Crystals of space group I4_1/amd compared by mean nearest-neighbour distance and basal-plane Drude plasma energy

The following values of the mean nearest-neighbour distance and basal-plane Drude plasma energy refer to 9 crystals of space group I4_1/amd and were obtained from PBE calculations performed with VASP. The mean atomic mass is included for reference. It is derived from the composition, not calculated.

```
crystal  mean nearest-neighbour distance (Å)  basal-plane Drude plasma energy (eV)  mean atomic mass (u)
FeNi                                    2.51                                 5.791                    57
NiCu                                    2.52                                 3.886                    61
FeCu                                    2.54                                 5.458                    60
NiPt                                    2.65                                 5.481                   127
CuPt                                    2.70                                 4.200                   129
TiAl                                    2.73                                 2.588                    37
NbAl                                    2.79                                 3.571                    60
LiAg                                    2.81                                 6.081                    57
Sn                                      3.07                                 9.223                   119
```

The basal-plane Drude plasma energy ranges from 2.588 eV for TiAl to 9.223 eV for Sn. Within this table, the mean nearest-neighbour distance and the basal-plane Drude plasma energy show no clear relation to each other.